The table below lists the volume per atom and density of 14 crystals of space group C2, as calculated with SevenNet-l3i5 in SevenNet. The column for mean atomic mass requires no calculation, since it is determined by the formula.

| crystal | mean atomic mass (u) | volume per atom (Å³) | density (g/cm³) |
|---|---|---|---|
| NiSi | 43.4 | 11.297 | 6.38 |
| Cu2HgSnTe4 | 119.6 | 31.161 | 6.37 |
| SiGe4Sn | 72.9 | 22.756 | 5.32 |
| Li4YTaO6 | 32.8 | 10.562 | 5.16 |
| LuScTi2O7 | 38.9 | 13.889 | 4.65 |
| ZnAl2Te2Se2 | 76.1 | 28.504 | 4.43 |
| SiGe2PbO8 | 42.4 | 16.466 | 4.27 |
| Ge4Se5S3 | 65.1 | 27.900 | 3.88 |
| Mg6BiSbAs2 | 62.6 | 27.410 | 3.79 |
| V2MnFeO7 | 29.5 | 13.094 | 3.74 |
| Si2SnCO8 | 26.2 | 12.838 | 3.39 |
| SiGe3O8 | 31.2 | 15.603 | 3.32 |
| Mg10GaTl | 43.1 | 22.459 | 3.19 |
| SiO2 | 20.0 | 17.478 | 1.90 |

On the whole, mean atomic mass and volume per atom move in the same direction across the table, although individual crystals depart from this. The comparison of NiSi with SiO2 runs against this tendency. Although the mean atomic mass of NiSi is higher, at 43.4 u compared with 20.0 u, its volume per atom of 11.297 Å³ is smaller than the 17.478 Å³ of SiO2. Of the crystals in the table, Cu2HgSnTe4 has the largest volume per atom, at 31.161 Å³, and Li4YTaO6 the smallest, at 10.562 Å³. An almost identical mean atomic mass, 43.4 u for NiSi and 43.1 u for Mg10GaTl, does not lead to a similar volume per atom. The values are 11.297 Å³ and 22.459 Å³. Averaged over the 7 crystals that contain oxygen, the volume per atom is 14.276 Å³. For the remaining crystals the mean is 24.498 Å³.